### Basal-plane product of resistivity and mean free path and volume per atom for crystals that contain molybdenum

The table gives basal-plane product of resistivity and mean free path and volume per atom for 9 crystals that contain molybdenum, calculated with PBEsol in VASP 6.6.1.

```
crystal	basal-plane product of resistivity and mean free path (×10⁻¹⁶ Ω m²)	volume per atom (Å³)
VMoN2 (P-6m2)	8.19	9.2
TaMo2C2N (P-3m1)	6.24	10.4
WMoN (I4_1md)	7.99	11.9
TaNbMoC2 (R3m)	9.66	12.2
Ru5Mo (P-6m2)	5.40	13.7
W2Mo3 (I4/mmm)	6.81	15.5
NbMo5 (P4/mmm)	6.92	15.7
TaW2Mo3 (P4/mmm)	7.90	15.8
Ta2Mo3 (R-3m)	8.24	16.2
```

Ta2Mo3 has the largest volume per atom in the table, at 16.2 Å³, and VMoN2 the smallest, at 9.2 Å³. No clear pattern links the volume per atom to the basal-plane product of resistivity and mean free path among these crystals. For VMoN2 and Ta2Mo3 the basal-plane product of resistivity and mean free path is nearly equal, 8.19 ×10⁻¹⁶ Ω m² against 8.24 ×10⁻¹⁶ Ω m², whilst the volume per atom is 9.2 Å³ against 16.2 Å³. Among the crystals, the 3 that contain nitrogen average 10.5 Å³ in volume per atom. The others average 14.8 Å³.